Crystals that contain barium: transverse speed of sound and formation energy

This entry collects the transverse speed of sound and formation energy of 12 crystals that contain barium. All values come from SevenNet-l3i5 calculations run in SevenNet 0.13.0.

| crystal | structure | transverse speed of sound (km/s) | formation energy (eV/atom) |
|---|---|---|---|
| Ba2TaAlO6 | P4/mmm | 3.7 | −2.9370 |
| BaCaH4 | Pmn2_1 | 2.0 | −0.4827 |
| Ba2ZrTiO6 | Fm-3m | 3.9 | −3.1619 |
| BaSrPb2O6 | P4/mmm | 2.7 | −1.6471 |
| BaNbO3 | cubic perovskite | 3.5 | −2.7642 |
| Ba4Zr3HfO12 | Im-3m | 3.7 | −3.2695 |
| BaSrLiReO6 | F-43m | 2.6 | −2.3193 |
| BaMg4Si3 | P4/mmm | 2.8 | −0.2598 |
| Ba2ZrPbO6 | P4/mmm | 3.2 | −2.4613 |
| BaTaNO2 | P4mm | 3.1 | −2.3253 |
| BaCaZr2O6 | Pmm2 | 3.4 | −3.1776 |
| Ba3Nb2SnO9 | Cmmm | 3.4 | −2.5556 |

The formation energy ranges from −3.2695 eV/atom for Ba4Zr3HfO12 to −0.2598 eV/atom for BaMg4Si3. There is a broad tendency for the formation energy to move opposite to the transverse speed of sound, so that a higher transverse speed of sound mostly comes with a lower formation energy. Among the crystals that break the pattern are Ba2TaAlO6 and BaCaZr2O6, where a higher transverse speed of sound for Ba2TaAlO6 (3.7 km/s against 3.4 km/s) goes with a higher formation energy (−2.9370 eV/atom against −3.1776 eV/atom).